In this exercise we look at 16 selenium-doped crystals that contain tellurium. For each one, the substitution energy and gap between filled and empty levels were calculated with PBEsol, using GPAW 26.7.0.

| crystal | crystal structure | defect | substitution energy (eV) | gap between filled and empty levels (eV) |
|---|---|---|---|---|
| BeTe | zinc blende | Se-doped, cell of 32 atoms | -0.70 | 1.83 |
| MgZn2Te3 | P3m1 | Se-doped, cell of 24 atoms | -0.32 | 1.17 |
| As4Te3S3 | – | Se-doped, sheet, cell of 20 atoms | -0.45 | 0.94 |
| Mg3TeC | Pm-3m | Se-doped, cell of 40 atoms | -0.61 | 0.82 |
| Mg3Ag2Te4 | P-43m | Se-doped, cell of 36 atoms | -0.52 | 0.80 |
| BiSbTe3 | – | Se-doped, sheet, cell of 20 atoms | -0.22 | 0.76 |
| Zn3CdTeS3 | P3m1 | Se-doped, cell of 32 atoms | -0.78 | 0.39 |
| Pb2TeS | R-3m | Se-doped, cell of 28 atoms | 0.03 | 0.34 |
| GaCuTe2 | I-42d | Se-doped, cell of 32 atoms | -0.31 | 0.31 |
| Cd3HgTe4 | P-43m | Se-doped, cell of 32 atoms | -0.24 | 0.24 |
| Zn5TeS4 | R3m | Se-doped, cell of 30 atoms | 0.28 | 0.16 |
| GeBi2Te2S2 | – | Se-doped, sheet, cell of 28 atoms | 0.10 | 0.06 |
| SnTe | rock salt | Se-doped, cell of 32 atoms | -0.19 | 0.00 |
| Cu3TeS3Cl | R3m | Se-doped, cell of 32 atoms | 1.44 | 0.00 |
| CdHgTeS | R3m | Se-doped, cell of 28 atoms | -0.43 | 0.00 |
| Sn2TeS | R-3m | Se-doped, cell of 28 atoms | 0.02 | 0.00 |

Here the two properties run against each other: where the gap between filled and empty levels is larger, the substitution energy is usually lower. An exception appears with Se-doped Pb2TeS and Se-doped CdHgTeS. Although Se-doped Pb2TeS has the larger gap between filled and empty levels (0.34 eV against 0.00 eV), its substitution energy of 0.03 eV is higher than the -0.43 eV of Se-doped CdHgTeS. Each defect is neutral, and any atom added or removed is exchanged with its pure element.